A table of lattice parameter b and lattice parameter c for crystals of space group Fmm2 that contain arsenic

For 9 crystals of space group Fmm2 that contain arsenic, lattice parameter b and lattice parameter c were computed with SevenNet 0.13.0 at the SevenNet-0 level and are collected below.

<table>
<tr><th>crystal</th><th>b (Å)</th><th>c (Å)</th></tr>
<tr><td>Ca2Cd2SbAsI2</td><td>9.894</td><td>13.76</td></tr>
<tr><td>Mg6BiSbAs2</td><td>9.502</td><td>13.24</td></tr>
<tr><td>GaIn3As2P2</td><td>8.432</td><td>11.86</td></tr>
<tr><td>Ga3InAs2P2</td><td>8.119</td><td>11.44</td></tr>
<tr><td>Al2Ga2As3P</td><td>8.025</td><td>11.35</td></tr>
<tr><td>Al2Ga2AsP3</td><td>7.854</td><td>11.13</td></tr>
<tr><td>Be6BiAsP2</td><td>7.540</td><td>11.12</td></tr>
<tr><td>AlGa3As2N2</td><td>7.487</td><td>10.35</td></tr>
<tr><td>Ga2In2AsN3</td><td>7.288</td><td>10.25</td></tr>
</table>

Ordered by lattice parameter b, the crystals appear in exactly the same sequence as ordered by lattice parameter c.